Debye temperature and bulk modulus of crystals that contain bromine

This table shows the Debye temperature and bulk modulus of 12 crystals that contain bromine. None of the values is measured: all were calculated in UPET 0.3.1 with PET-OMAD-S.

| crystal | structure | elastic Debye temperature (K) | bulk modulus (GPa) |
|---|---|---|---|
| CsHgIBr2 | P4/mmm | 140.26 | 25.26 |
| Na2IBr | P4/mmm | 181.38 | 17.88 |
| Na3AgBr4 | Pm-3m | 200.62 | 29.77 |
| Rb2IBr | P4/mmm | 121.60 | 12.35 |
| Sr4H4BrCl3 | I4mm | 308.26 | 40.48 |
| MgSn2Br6 | P-31m | 167.94 | 32.17 |
| Cs2InAgBr6 | Fm-3m | 150.32 | 26.81 |
| Cu4IBr3 | P-43m | 177.82 | 52.19 |
| CsGeBr3 | R3m | 148.36 | 13.52 |
| Rb4Br3F | Pm-3m | 156.03 | 15.25 |
| SrBr2 | fluorite | 167.78 | 30.26 |
| NaLi3Br4 | Pm-3m | 261.28 | 27.87 |

Crystals with a higher bulk modulus tend to have a higher Debye temperature as well. MgSn2Br6 and NaLi3Br4 are one example that goes against this tendency. MgSn2Br6 has the higher bulk modulus (32.17 GPa against 27.87 GPa), but its Debye temperature is lower: 167.94 K against 261.28 K. If we take the 3 crystals that contain caesium, their mean Debye temperature is 146.31 K. For the remaining crystals it is 193.63 K. Of all the crystals listed, Sr4H4BrCl3 has the highest Debye temperature, at 308.26 K. The lowest Debye temperature belongs to Rb2IBr, at 121.60 K.